For each of 7 crystals of space group Cm that contain phosphorus the table gives minimum direct gap and density from r2SCAN+D3(BJ) calculations run in the unnamed plane-wave code.

\begin{tabular}{lrr}
\hline
crystal & minimum direct gap (eV) & density (g/cm³) \\
\hline
GaInAsP & 0.8 & 5.06 \\
In4AsP3 & 0.8 & 5.00 \\
AlGaIn4P6 & 1.5 & 4.36 \\
AlGa2In3P6 & 1.6 & 4.26 \\
Ga4AsP3 & 1.8 & 4.51 \\
Al2GaAs2P & 1.9 & 3.88 \\
Al4AsP3 & 2.1 & 2.75 \\
\hline
\end{tabular}

Of all entries, GaInAsP reaches the highest density, 5.06 g/cm³, while Al4AsP3 has the lowest density, 2.75 g/cm³. In this table, a higher density usually comes with a smaller minimum direct gap. Not every pair fits. Although the density of Ga4AsP3 is higher than that of AlGaIn4P6 (4.51 g/cm³, 4.36 g/cm³), its minimum direct gap, 1.8 eV, is larger than the 1.5 eV of AlGaIn4P6.